Each row of the table is one of 10 crystals that contain iodine. The columns give the formation energy and band gap. These are results of PBE calculations in VASP 6.6.1. Measured band gaps are usually larger than those calculated with PBE. Keep in mind that some of these crystals exist only on paper. The calculations do not show which of them can be made.

| crystal | structure | formation energy (eV/atom) | band gap (eV) |
|---|---|---|---|
| GaInBiI | P6_3mc | -0.1091 | 0.00 |
| Cd4CI4 | I4/mmm | 0.1728 | 0.00 |
| Cu2HgI4 | P-42m | -0.3388 | 0.28 |
| Cs2CdSnI6 | P4/m | -1.0701 | 0.72 |
| Cs3ScI6 | Fm-3m | -1.5312 | 2.47 |
| SrBIF4 | F-43m | -2.7380 | 4.44 |
| MnZnPI | Cm | -0.1629 | 0.00 |
| Sr3As4P2I4 | P3m1 | -0.3828 | 0.00 |
| CsRbI8 | Pc | -0.8172 | 1.76 |
| Ta2PIN2 | Pc | -0.5331 | 0.00 |

The band gap and the formation energy tend to move in opposite directions. There may be exceptions. Not every pair follows the trend. For Cu2HgI4, the band gap is 0.28 eV and the formation energy is -0.3388 eV/atom. For Ta2PIN2, they are 0.00 eV and -0.5331 eV/atom. So Cu2HgI4 has the larger band gap but the higher formation energy. Cd4CI4 has the highest formation energy, with 0.1728 eV/atom. SrBIF4 has the lowest, with -2.7380 eV/atom.